### Table of phonon-limited resistivity at 300 K, density and electron mean free path at 300 K for crystals that contain niobium

The table below lists phonon-limited resistivity at 300 K, density and electron mean free path at 300 K for 6 crystals that contain niobium. All values were calculated with r2SCAN in the unnamed plane-wave code.

| crystal | structure | resistivity from phonons at 300 K (μΩ cm) | density (g/cm³) | electron mean free path at 300 K (nm) |
|---|---|---|---|---|
| HfNbGe2 | P4/mmm | 58 | 9.16 | 2.76 |
| TiNb4CN4 | P3m1 | 59 | 7.52 | 3.93 |
| NbW2C3 | P-6m2 | 26 | 12.77 | 6.17 |
| Nb2Mo | P-3m1 | 9 | 9.13 | 6.97 |
| NbMo2Si6 | C222 | 44 | 6.11 | 7.22 |
| NbAl3Ni2 | P4/mmm | 13 | 6.05 | 12.38 |

Density and electron mean free path at 300 K mostly move in opposite directions. Where the density is higher, the electron mean free path at 300 K is usually shorter. Against this, NbW2C3 has a higher density than HfNbGe2 (12.77 g/cm³ against 9.16 g/cm³). Its electron mean free path at 300 K, 6.17 nm, is longer than that of HfNbGe2, 2.76 nm. NbW2C3 comes out with the highest density, 12.77 g/cm³. At the other end is NbAl3Ni2, with 6.05 g/cm³. HfNbGe2 has a density of 9.16 g/cm³ and Nb2Mo one of 9.13 g/cm³, nearly the same. The electron mean free path at 300 K is 2.76 nm for HfNbGe2 but 6.97 nm for Nb2Mo.